Calculations with GPAW at the MS2 level furnish the effective electron mass, minimum direct gap and mean nearest-neighbour distance of the 14 crystals that contain carbon collected in the following table. Unlike the other columns, the mean atomic mass is fixed by the formula alone and was not calculated. It should be borne in mind that such calculations say nothing about whether every one of these crystals can be synthesised. Some are purely hypothetical.

```json
[
  {"crystal": "NaSrCO3F", "structure": "P-6m2", "electron mass (mₑ)": 0.67, "mean atomic mass (u)": 27, "minimum direct gap (eV)": 3.88, "mean nearest-neighbour distance (Å)": 1.81},
  {"crystal": "KSrCO3F", "structure": "P-6m2", "electron mass (mₑ)": 0.61, "mean atomic mass (u)": 29, "minimum direct gap (eV)": 4.56, "mean nearest-neighbour distance (Å)": 1.83},
  {"crystal": "RbSrCO3F", "structure": "P-6m2", "electron mass (mₑ)": 0.57, "mean atomic mass (u)": 36, "minimum direct gap (eV)": 4.64, "mean nearest-neighbour distance (Å)": 1.85},
  {"crystal": "SiC", "structure": "wurtzite", "electron mass (mₑ)": 0.36, "mean atomic mass (u)": 20, "minimum direct gap (eV)": 4.39, "mean nearest-neighbour distance (Å)": 1.89},
  {"crystal": "SiC", "structure": "zinc blende", "electron mass (mₑ)": 0.29, "mean atomic mass (u)": 20, "minimum direct gap (eV)": 4.88, "mean nearest-neighbour distance (Å)": 1.89},
  {"crystal": "GeC", "structure": "P6_3mc", "electron mass (mₑ)": 0.38, "mean atomic mass (u)": 42, "minimum direct gap (eV)": 3.51, "mean nearest-neighbour distance (Å)": 1.98},
  {"crystal": "Al4SeCN2", "structure": "I-42m", "electron mass (mₑ)": 0.22, "mean atomic mass (u)": 28, "minimum direct gap (eV)": 0.71, "mean nearest-neighbour distance (Å)": 2.00},
  {"crystal": "TiC", "structure": "zinc blende", "electron mass (mₑ)": 0.48, "mean atomic mass (u)": 30, "minimum direct gap (eV)": 0.61, "mean nearest-neighbour distance (Å)": 2.04},
  {"crystal": "Al4SeC2S", "structure": "I-4", "electron mass (mₑ)": 0.32, "mean atomic mass (u)": 30, "minimum direct gap (eV)": 1.77, "mean nearest-neighbour distance (Å)": 2.08},
  {"crystal": "Ga4SeC2S", "structure": "I-4", "electron mass (mₑ)": 0.26, "mean atomic mass (u)": 52, "minimum direct gap (eV)": 1.67, "mean nearest-neighbour distance (Å)": 2.12},
  {"crystal": "HfC", "structure": "zinc blende", "electron mass (mₑ)": 0.45, "mean atomic mass (u)": 95, "minimum direct gap (eV)": 0.37, "mean nearest-neighbour distance (Å)": 2.17},
  {"crystal": "SnC", "structure": "zinc blende", "electron mass (mₑ)": 0.07, "mean atomic mass (u)": 65, "minimum direct gap (eV)": 0.79, "mean nearest-neighbour distance (Å)": 2.18},
  {"crystal": "LiGaC", "structure": "P6_3/mmc", "electron mass (mₑ)": 0.26, "mean atomic mass (u)": 30, "minimum direct gap (eV)": 1.68, "mean nearest-neighbour distance (Å)": 2.22},
  {"crystal": "In4SeC2S", "structure": "I-4", "electron mass (mₑ)": 0.06, "mean atomic mass (u)": 74, "minimum direct gap (eV)": 0.63, "mean nearest-neighbour distance (Å)": 2.30}
]
```

The effective electron mass and the mean nearest-neighbour distance broadly move in opposite directions: where the one is larger, the other is usually smaller. The tendency does not hold for HfC and SiC (zinc blende). Although the effective electron mass of HfC is larger (0.45 mₑ as against 0.29 mₑ), its mean nearest-neighbour distance of 2.17 Å is larger than the 1.89 Å of SiC (zinc blende). For the other crystals the mean effective electron mass is 0.29 mₑ, while for the 3 that contain fluorine it is 0.62 mₑ. At 0.67 mₑ, the effective electron mass of NaSrCO3F is the largest in the table, whereas that of In4SeC2S, at 0.06 mₑ, is the smallest. A steady fall in effective electron mass is seen in the series NaSrCO3F 0.67 mₑ, KSrCO3F 0.61 mₑ, RbSrCO3F 0.57 mₑ, where only one element changes, moving down its group.